## A comparison of volume per atom, minimum optical phonon frequency and maximum zone-centre phonon frequency without LO shift among crystals of space group C2

The volume per atom, minimum optical phonon frequency and maximum zone-centre phonon frequency without LO shift shown below for 11 crystals of space group C2 were calculated with PBEsol, with every run done in the unnamed plane-wave code.

| crystal | volume per atom (Å³) | min. optical phonon at Γ (cm⁻¹) | max. phonon at Γ, no LO shift (cm⁻¹) |
|---|---|---|---|
| In2Ag2TeSe3 | 28.6 | 26.6 | 200.0 |
| ZnHg2Te3 | 28.4 | 27.0 | 196.9 |
| Cd6TeS5 | 26.1 | 42.9 | 286.0 |
| InPSe2S2 | 25.6 | 49.6 | 532.3 |
| Si5Ge6Pb | 22.6 | 56.0 | 400.5 |
| HfSi5Ge6 | 22.5 | 46.5 | 387.1 |
| TaSi5Ge6 | 22.0 | 54.3 | 382.5 |
| Al2Au2SeS3 | 20.8 | 32.2 | 420.1 |
| Al2Cu2SeS3 | 18.8 | 72.5 | 430.2 |
| SiSn3O8 | 12.8 | 65.9 | 855.8 |
| NaCuH2O2 | 10.9 | 21.1 | 3433.3 |

Sorting the table by maximum zone-centre phonon frequency without LO shift shows the volume per atom mostly decreasing as the maximum zone-centre phonon frequency without LO shift increases. InPSe2S2 goes against the trend when set beside TaSi5Ge6. Its maximum zone-centre phonon frequency without LO shift is higher, 532.3 cm⁻¹ against 382.5 cm⁻¹, while its volume per atom is larger, 25.6 Å³ against 22.0 Å³. The volume per atom ranges from 10.9 Å³ for NaCuH2O2 to 28.6 Å³ for In2Ag2TeSe3. The 3 crystals that contain tellurium have a mean volume per atom of 27.7 Å³, compared with 19.5 Å³ for the rest.